Computed band gap, density and effective hole mass of crystals that contain zinc

This entry collects band gap, density and effective hole mass of 6 crystals that contain zinc, each obtained with LDA in VASP 6.6.1.

```
crystal             band gap (eV)  density (g/cm³)  hole mass (mₑ)
Zn5HgTe6 (P3m1)              0.49              6.4             0.2
Mg2Zn3Te4Se (Imm2)           1.35              5.0             0.3
ZnCd5Te6 (P3m1)              0.64              6.0             0.2
Zn4SeS3 (P3m1)               1.59              4.7             0.4
MgZn3O4 (P3m1)               1.21              5.2             0.7
SrCa3Zn2W2O12 (P1)           3.01              6.5             0.8
```

In general, the band gap is larger where the effective hole mass is larger. MgZn3O4 and Mg2Zn3Te4Se go against this tendency: MgZn3O4 has the larger effective hole mass (0.7 mₑ against 0.3 mₑ), yet its band gap is smaller (1.21 eV against 1.35 eV). The 3 crystals that contain tellurium have a mean band gap of 0.83 eV, the others one of 1.94 eV. Volumes from LDA are usually a little smaller than measured ones, which makes the densities slightly too high.